Table of mean nearest-neighbour distance and surface energy for films that contain silicon

This table collects calculated mean nearest-neighbour distance and surface energy for 11 films that contain silicon. The method throughout is PET-OMat-S, and the program is UPET 0.3.1.

\begin{tabular}{lrrrr}
\hline
crystal & crystal structure & film & mean nearest-neighbour distance (Å) & surface energy (J/m²) \\
\hline
SiO2(010) & Cc & 4.4 Å & 1.640 & 0.5 \\
Si2Pb(11-20) & P3m1 & 4.2 Å & 2.508 & 0.6 \\
ZnSiCS(11-20) & R3m & 9.9 Å & 1.989 & 0.6 \\
Si6SnC(11-20) & R3m & 3.7 Å & 2.154 & 0.8 \\
Si6GeC(11-20) & R3m & 7.4 Å & 2.174 & 1.2 \\
CoSi2(111) & fluorite & 9.3 Å & 2.304 & 1.3 \\
PdSi(001) & Pnma & 6.1 Å & 2.428 & 1.3 \\
NiPtSi2(100) & Pmn2\_1 & 5.3 Å & 2.312 & 1.5 \\
LaIr2Si2(100) & I4/mmm & 8.3 Å & 2.517 & 1.5 \\
Ta2NbSi3Ge3(001) & C2 & 6.7 Å & 2.620 & 1.7 \\
VSi2(0001) & P6\_422 & 6.4 Å & 2.481 & 2.0 \\
\hline
\end{tabular}

The surface energy and the mean nearest-neighbour distance tend to go together here. Where the surface energy is higher, the mean nearest-neighbour distance is mostly larger as well. CoSi2(111) and Si2Pb(11-20) show an exception. The surface energy is higher for CoSi2(111) (1.3 J/m², against 0.6 J/m² for Si2Pb(11-20)), yet the mean nearest-neighbour distance of CoSi2(111) is smaller: 2.304 Å against 2.508 Å. The highest surface energy in the table belongs to VSi2(0001) (2.0 J/m²). The lowest surface energy belongs to SiO2(010) (0.5 J/m²). The 3 crystals that contain carbon have a mean surface energy of 0.9 J/m². For the others the mean is 1.3 J/m².